## Table of computed density and lattice parameter a for crystals of space group Pmn2_1 that contain phosphorus

Listed below are 6 crystals of space group Pmn2_1 that contain phosphorus together with their density and lattice parameter a. These quantities were computed with LDA, and the calculations were run in VASP. Of the quantities listed, the mean atomic mass alone is taken from the formula and not from the calculations.

| crystal | density (g/cm³) | mean atomic mass (u) | a (Å) |
|---|---|---|---|
| Al2AsP | 3.1 | 40.0 | 3.92 |
| In2AsP | 5.3 | 83.9 | 4.20 |
| ZnSnP2 | 4.7 | 61.5 | 3.97 |
| GaInP2 | 4.6 | 61.6 | 3.95 |
| Ga2AsP | 4.9 | 61.3 | 3.89 |
| IrPS | 9.2 | 85.1 | 3.60 |

The values given here reveal no systematic dependence of the density on the lattice parameter a. The 3 crystals that contain arsenic have a mean lattice parameter a of 4.00 Å, while the remaining crystals have a mean of 3.84 Å.